### Calculated work function, surface energy and density of states near the Fermi level of films that contain titanium

Below are the work function, surface energy and density of states near the Fermi level of 11 films that contain titanium. All values come from PBEsol calculations run in GPAW.

<table>
<tr><th>crystal</th><th>crystal structure</th><th>film</th><th>work function (eV)</th><th>surface energy (J/m²)</th><th>DOS within 0.2 eV of the Fermi level (states/eV per atom)</th></tr>
<tr><td>Ti2CuRu(110)</td><td>P4/mmm</td><td>8.6 Å</td><td>4.4</td><td>2.14</td><td>0.9</td></tr>
<tr><td>TiGaNi(10-10)</td><td>P-62m</td><td>11.6 Å</td><td>4.3</td><td>2.41</td><td>0.9</td></tr>
<tr><td>TiSiGe(001)</td><td>P2/c</td><td>4.3 Å</td><td>4.0</td><td>1.79</td><td>0.8</td></tr>
<tr><td>TiPtSi2(100)</td><td>Pmn2_1</td><td>7.1 Å</td><td>4.5</td><td>1.91</td><td>0.7</td></tr>
<tr><td>TiMoSi3Ge(100)</td><td>C2</td><td>6.2 Å</td><td>4.4</td><td>2.03</td><td>0.7</td></tr>
<tr><td>Ti2SiGe3(100)</td><td>C2</td><td>6.4 Å</td><td>4.3</td><td>1.72</td><td>0.7</td></tr>
<tr><td>TiWSi2Ge2(110)</td><td>F222</td><td>4.1 Å</td><td>4.3</td><td>1.96</td><td>0.6</td></tr>
<tr><td>TiIrSi2(110)</td><td>Pmc2_1</td><td>8.9 Å</td><td>4.7</td><td>1.10</td><td>0.5</td></tr>
<tr><td>Hf2TiNbC4(010)</td><td>C2/m</td><td>6.4 Å</td><td>3.5</td><td>3.70</td><td>0.4</td></tr>
<tr><td>TiPt3(111)</td><td>Cu3Au type</td><td>13.5 Å</td><td>5.3</td><td>1.97</td><td>0.4</td></tr>
<tr><td>Ti3CN2(001)</td><td>I4/mmm</td><td>6.4 Å</td><td>3.0</td><td>1.37</td><td>0.3</td></tr>
</table>

For the work function, the range runs from 3.0 eV for Ti3CN2(001) up to 5.3 eV for TiPt3(111). We see no clear link between the work function and the density of states near the Fermi level for these crystals.